Table of formation energy, elastic constant C44 and shear modulus, crystals of space group P3m1

Calculated formation energy, elastic constant C44 and shear modulus for 18 crystals of space group P3m1 follow. Method: PET-OMat-S, program: UPET.

| crystal | formation energy (eV/atom) | C44 (GPa) | shear modulus (GPa) |
|---|---|---|---|
| Hf5NbCN5 | -1.5564 | 175 | 145 |
| Mg4Se3S | -1.2913 | 15 | 16 |
| YAl2GaN4 | -1.0875 | 9 | 36 |
| Ca2PH | -0.8308 | 4 | 9 |
| Zn8Te3SeS4 | -0.6118 | 20 | 25 |
| Zn2HgTe3 | -0.3507 | 16 | 18 |
| HgCdTe2 | -0.3059 | 11 | 13 |
| Al4In2BiAs4P | -0.2841 | 24 | 27 |
| ZrTiTa2Co8 | -0.2634 | 64 | 84 |
| Al4Ga4Sb5As3 | -0.2118 | 25 | 30 |
| In4SbAs3 | -0.1850 | 16 | 20 |
| NbAl2Co8Ag | -0.0913 | 47 | 56 |
| Fe3Ni2Pt | -0.0416 | 39 | 43 |
| Al2BSbAs2 | 0.0826 | 34 | 32 |
| Co8NiMo | 0.0841 | 80 | 81 |
| Si4Ge3Sn5 | 0.1301 | 27 | 31 |
| Co5Ag6Ir | 0.3056 | 29 | 44 |
| Si3Sn2C5 | 0.3179 | 106 | 124 |

Of all entries, Hf5NbCN5 shows the highest shear modulus (145 GPa) and Ca2PH the lowest (9 GPa). Crystals with a higher shear modulus mostly have a higher elastic constant C44 as well. YAl2GaN4 and Zn8Te3SeS4 break the pattern. Shear modulus: 36 GPa for YAl2GaN4, 25 GPa for Zn8Te3SeS4. Elastic constant C44: 9 GPa for YAl2GaN4, 20 GPa for Zn8Te3SeS4, so the elastic constant C44 of YAl2GaN4 is lower.